For 8 crystals that contain boron, the longitudinal speed of sound, Grüneisen parameter and elastic constant C33 were calculated with Quantum ESPRESSO 7.5 at the PBEsol level and are given in the table.

```
crystal  structure  longitudinal speed of sound (km/s)  Grüneisen parameter at 300 K  C33 (GPa)
GaBAs2       P-4m2                                 5.9                           0.8        181
B3PN2        I-4m2                                13.6                           0.9        567
AlBN2        P-4m2                                12.2                           1.0        516
GaBN2        P-4m2                                 9.7                           1.0        504
VB2         P6/mmm                                11.1                           1.5        516
InB2N3        P3m1                                 8.1                           1.6        684
AlB2        P6/mmm                                10.8                           1.6        397
TaB2        P6/mmm                                 7.0                           1.9        482
```

TaB2 has the largest Grüneisen parameter (1.9) and GaBAs2 the smallest (0.8). No clear relation between the longitudinal speed of sound and the Grüneisen parameter can be seen in this table.